# Worked example with crystals of space group P-43m: band gap, density and mean nearest-neighbour distance

In this example, GPAW 26.7.0 and PBEsol+D3(BJ) were used to calculate the band gap, density and mean nearest-neighbour distance for 14 crystals of space group P-43m, and the results are collected in the table below. Unlike the other columns, the mean atomic mass comes from the formula alone, not from the calculations.

```
crystal   mean atomic mass (u)  band gap (eV)  density (g/cm³)  mean nearest-neighbour distance (Å)
ZnCd3Te4                114.13           0.91             6.10                               2.6671
Hg4SeS3                 122.19           0.00             7.90                               2.5450
Cd4Se3S                  89.83           0.64             5.67                               2.5434
ZnCd3Se4                 89.81           0.70             5.81                               2.4941
Zn4TeSe3                 78.25           1.11             5.68                               2.4452
Ga4AsP3                  55.84           1.19             4.49                               2.3702
Al3GaP4                  34.32           1.47             2.84                               2.3522
Na5Li3O4                 16.65           2.88             2.38                               2.2247
Na3Li5O4                 13.97           3.56             2.27                               2.1146
GaIn3N4                  58.78           0.00             6.87                               2.0440
Ga4C                     58.18           0.00             6.25                               2.0391
GaAl3N4                  25.84           3.34             4.01                               1.8996
B4As3N                   35.25           0.18             5.24                               1.8198
B4AsN3                   20.02           0.39             4.40                               1.6781
```

One trend stands out: when the density is higher, the mean atomic mass is in most cases higher too. Not every pair follows it. Compare Ga4C and Cd4Se3S: the density of Ga4C is 6.25 g/cm³, that of Cd4Se3S is 5.67 g/cm³, but for the mean atomic mass we find 58.18 u for Ga4C and 89.83 u for Cd4Se3S, so the mean atomic mass of Ga4C is lower. Since density is mean atomic mass divided by volume per atom, heavier atoms can be outweighed by a larger volume. That is what happens for Cd4Se3S: its volume per atom is 26.3 Å³, against 15.4 Å³ for Ga4C, so it ends up less dense despite its heavier atoms. Looking down the column, Hg4SeS3 has the highest density in the table (7.90 g/cm³), while Na3Li5O4 has the lowest (2.27 g/cm³). Band gaps calculated with PBEsol+D3(BJ) are usually smaller than measured ones.